Oxygen vacancies with their computed defect formation energy, maximum shift of a host atom and maximum gap near the Fermi level

For 9 oxygen vacancies, the table gives the defect formation energy, maximum shift of a host atom and maximum gap near the Fermi level. These are calculated values, obtained with WC in SIESTA.

```
crystal,crystal structure,defect,defect formation energy (eV),max. shift of a host atom (Å),max. gap near the Fermi level (eV)
LaNbO4,I4_1/a,"O vacancy, cell of 23 atoms",6.266,0.2,2.72
TiSiO4,Pnc2,"O vacancy (next to 1 Si and 2 Ti), cell of 23 atoms",5.901,0.1,1.39
AlGa2InO6,Cm,"O vacancy (next to 1 Al and 2 Ga), cell of 29 atoms",5.392,0.7,1.53
MgZn2O3,C2/m,"O vacancy (site 2 of 4), cell of 23 atoms",5.151,0.2,1.19
SrCaC2O6,Pmc2_1,"O vacancy (site 1 of 4), cell of 39 atoms",4.783,0.6,3.09
InGaZnO4,R3m,"O vacancy (next to 3 In and 1 Zn), cell of 27 atoms",4.375,0.3,0.98
Hf3GeO8,P-43m,"O vacancy (4-fold site), cell of 23 atoms",4.152,0.3,3.16
SiSn3O8,Cmmm,"O vacancy (next to 1 Si), cell of 23 atoms",3.675,0.6,1.66
Ti3PbO8,Cmmm,"O vacancy (next to 1 Pb and 2 Ti), cell of 23 atoms",1.274,0.9,1.32
```

The maximum gap near the Fermi level spans a range from 0.98 eV for the O vacancy in InGaZnO4 up to 3.16 eV for the O vacancy in Hf3GeO8, which mark the smallest and largest values in the set. If you sort the entries by maximum shift of a host atom, the maximum gap near the Fermi level does not follow any clear pattern.

Only neutral defects are considered, and the energies assume atoms are exchanged with the pure elements.